Here we compare 7 crystals of three elements by their elastic constant C11, elastic constant C44 and bulk modulus. Every value comes from an RPBE calculation in the unnamed plane-wave code.

<table>
<tr><th>crystal</th><th>C11 (GPa)</th><th>C44 (GPa)</th><th>bulk modulus (GPa)</th></tr>
<tr><td>CdHg2Te3 (P3m1)</td><td>49.0</td><td>10.69</td><td>29.0</td></tr>
<tr><td>CdHg2Se3 (P3m1)</td><td>60.1</td><td>11.95</td><td>37.0</td></tr>
<tr><td>Mg3GaP (Pm-3m)</td><td>80.3</td><td>12.86</td><td>39.7</td></tr>
<tr><td>CdHg2S3 (P3m1)</td><td>71.5</td><td>13.89</td><td>44.2</td></tr>
<tr><td>Mg3GaC (Pm-3m)</td><td>114.0</td><td>37.42</td><td>59.7</td></tr>
<tr><td>Mg3GaN (Pm-3m)</td><td>116.4</td><td>59.48</td><td>68.3</td></tr>
<tr><td>Al2NiRu (P4/mmm)</td><td>268.9</td><td>102.89</td><td>167.8</td></tr>
</table>

Every crystal holds the same place whether we sort the table by elastic constant C44 or by bulk modulus. Swapping one element for its heavier neighbour in the same group lowers the elastic constant C44 each time: CdHg2S3 13.89 GPa, CdHg2Se3 11.95 GPa, CdHg2Te3 10.69 GPa.